### Band gaps of crystals of four elements

For 8 crystals of four elements, band gaps as calculated with WC using Quantum ESPRESSO 7.5. Crystal structures relaxed with PBEsol before these calculations. Unlike the other columns, mean atomic mass follows directly from the formula.

| crystal | structure | mean atomic mass (u) | band gap (eV) |
|---|---|---|---|
| KGaGeO4 | P6_3 | 35.1 | 3.20 |
| YGa4BN6 | P3m1 | 38.6 | 1.54 |
| LaTi2BiO6 | R32 | 54.0 | 0.00 |
| Li2YBiS4 | C2/m | 55.0 | 1.93 |
| MgCd3Se2S2 | Cm | 72.9 | 0.96 |
| Cs2GePbCl6 | Fm-3m | 75.8 | 1.21 |
| HfTa2Nb2N5 | I4mm | 79.6 | 0.00 |
| Hf3Al2MoN2 | P3m1 | 89.2 | 0.00 |

- Similar mean atomic mass, different band gap: LaTi2BiO6 has 54.0 u and 0.00 eV, Li2YBiS4 has 55.0 u and 1.93 eV.
- Mostly, a crystal with a higher mean atomic mass has a smaller band gap.
- For Cs2GePbCl6 the mean atomic mass is higher than for LaTi2BiO6 (75.8 u, 54.0 u), but the band gap is larger (1.21 eV, 0.00 eV).